### Crystals that contain chromium compared by density of states near the Fermi level and Fermi velocity

This table gives the density of states near the Fermi level and Fermi velocity of 12 crystals that contain chromium. The figures were calculated, using PW91 within FLEUR MaX-R8.1. Before these calculations, the structures were relaxed using PBEsol, which is not the method used for the values here.

| crystal | structure | DOS within 0.2 eV of the Fermi level (states/eV per atom) | mean Fermi velocity (×10⁵ m/s) |
|---|---|---|---|
| ZrCrN2 | P4/mmm | 0.3 | 5.858 |
| TiCrN2 | P4/mmm | 0.3 | 5.415 |
| CrMoN2 | P-3m1 | 0.7 | 4.515 |
| TaCrH | Amm2 | 0.6 | 3.920 |
| NbCrC | P3m1 | 0.5 | 3.783 |
| TiCrH | Amm2 | 0.8 | 3.506 |
| CrWN2 | Pmm2 | 0.6 | 3.381 |
| NbCrSi | P3m1 | 0.9 | 3.297 |
| NbCrGe | P3m1 | 0.7 | 3.198 |
| CrNi3 | I4/mmm | 0.9 | 2.514 |
| Cr3Ge | Cu3Au type | 1.4 | 2.376 |
| CrN | rock salt | 1.2 | 2.309 |

The highest Fermi velocity in the table belongs to ZrCrN2, at 5.858 ×10⁵ m/s, and the lowest to CrN, at 2.309 ×10⁵ m/s. There is a tendency, rather than a strict rule, for a higher Fermi velocity to accompany a lower density of states near the Fermi level.

One case running against this is CrMoN2, whose Fermi velocity (4.515 ×10⁵ m/s) exceeds that of NbCrC (3.783 ×10⁵ m/s) while its density of states near the Fermi level (0.7 states/eV per atom) is higher than that of NbCrC (0.5 states/eV per atom). Averaged over the 5 crystals that contain nitrogen, the Fermi velocity is 4.296 ×10⁵ m/s. For the remaining crystals it is 3.228 ×10⁵ m/s.